### Crystals of space group P6_3: calculated formation energy and band gap on the k-point mesh

Using PBE as implemented in VASP, we computed the formation energy and band gap on the k-point mesh of 15 crystals of space group P6_3. The table below summarizes these values. Gaps under 0.1 eV are given as zero. The mean atomic mass listed here is fixed by the formula and is therefore not an outcome of the calculations.

| crystal | formation energy (eV/atom) | gap on the k-point mesh (eV) | mean atomic mass (u) |
|---|---|---|---|
| Nd3CrBeS7 | -1.887 | 1.2 | 59.85 |
| Nd3AlFeS7 | -1.859 | 0.6 | 61.66 |
| Sm3AlFeS7 | -1.859 | 0.0 | 63.19 |
| Tb3AlNiS7 | -1.856 | 0.8 | 65.57 |
| Dy3AlFeS7 | -1.853 | 0.5 | 66.23 |
| Nd3MnGaS7 | -1.843 | 1.1 | 65.15 |
| Sm3MnGaS7 | -1.839 | 1.1 | 66.68 |
| Er3CrFeS7 | -1.662 | 0.3 | 69.50 |
| Ho3CdNiS7 | -1.579 | 0.0 | 74.19 |
| Dy3GaNiSe7 | -1.568 | 0.6 | 97.39 |
| Dy3GaFeSe7 | -1.560 | 0.0 | 97.16 |
| Nd3CrFeSe7 | -1.551 | 0.0 | 91.11 |
| Ho3MnCrSe7 | -1.520 | 0.3 | 96.21 |
| Tb3CoGeSe7 | -1.480 | 0.2 | 96.76 |
| Ho3Mn2Te3Se4 | -1.353 | 0.0 | 108.61 |

In general, the formation energy is higher where the mean atomic mass is higher, although the trend is not strict. Compare Dy3GaNiSe7 with Ho3MnCrSe7. The mean atomic mass is higher for Dy3GaNiSe7 (97.39 u against 96.21 u), but the formation energy of Dy3GaNiSe7 is lower (-1.568 eV/atom against -1.520 eV/atom). For the 6 crystals that contain selenium, the mean formation energy comes to -1.505 eV/atom, against -1.804 eV/atom for all others.